### Calculated values of distance to the site's neighbours and change in volume per atom: point defects in crystals that contain tin

Calculated distance to the site's neighbours and change in volume per atom are given below for 17 point defects in crystals that contain tin. All values were obtained with CHGNet 0.3.0 using the chgnet package.

| crystal | crystal structure | defect | mean distance to neighbours (Å) | change in volume (%) |
|---|---|---|---|---|
| HfSn3O8 | C222 | Si-doped, cell of 48 atoms | 1.8678 | −2.7 |
| Si3SnC4 | R3m | B-doped, −0.5% biaxial strain in the (111) plane, cell of 32 atoms | 2.0179 | 0.3 |
| Ba2TiSnO6 | Fm-3m | Sb-doped, cell of 40 atoms | 2.0380 | 0.1 |
| Zn2SnO4 | Imma | W-doped, cell of 28 atoms | 2.1048 | 0.1 |
| Si7Sn | P-4m2 | B-doped, cell of 32 atoms | 2.1127 | −2.8 |
| Si5SnC6 | P3m1 | P-doped, cell of 36 atoms | 2.1984 | 3.3 |
| CuAgHgSnS4 | I-4 | Zn-doped, cell of 64 atoms | 2.3770 | 0.4 |
| SiGeSn | P3m1 | Ga-doped, cell of 24 atoms | 2.4412 | −1.9 |
| Cu2SnS3 | Cc | 8.33% Hg | 2.5958 | 2.5 |
| Si11Sn | P-4m2 | In-doped, cell of 48 atoms | 2.5986 | −0.1 |
| GeSnTeSe | R3m | In-doped, cell of 28 atoms | 2.6552 | 3.3 |
| Mn2WSn | Heusler | 25% Ti | 2.6737 | 0.2 |
| Cu3Sn | P6_3/mmc | 5.56% Co | 2.7029 | −0.9 |
| Cd2SnSe3 | P-3m1 | Li-doped, cell of 24 atoms | 2.9531 | −2.4 |
| Sn4Bi2Se7 | C2/m | 25% Sb | 2.9557 | 0.3 |
| AuSn | NiAs type | 12.5% Ag | 2.9706 | 0.2 |
| Ca3SnO | Pm-3m | Si-doped, cell of 40 atoms | 3.3836 | −0.8 |

The largest distance to the site's neighbours here belongs to Si-doped Ca3SnO (3.3836 Å), and the smallest to Si-doped HfSn3O8 (1.8678 Å). The distance to the site's neighbours and the change in volume per atom do not appear to be related in any consistent way here.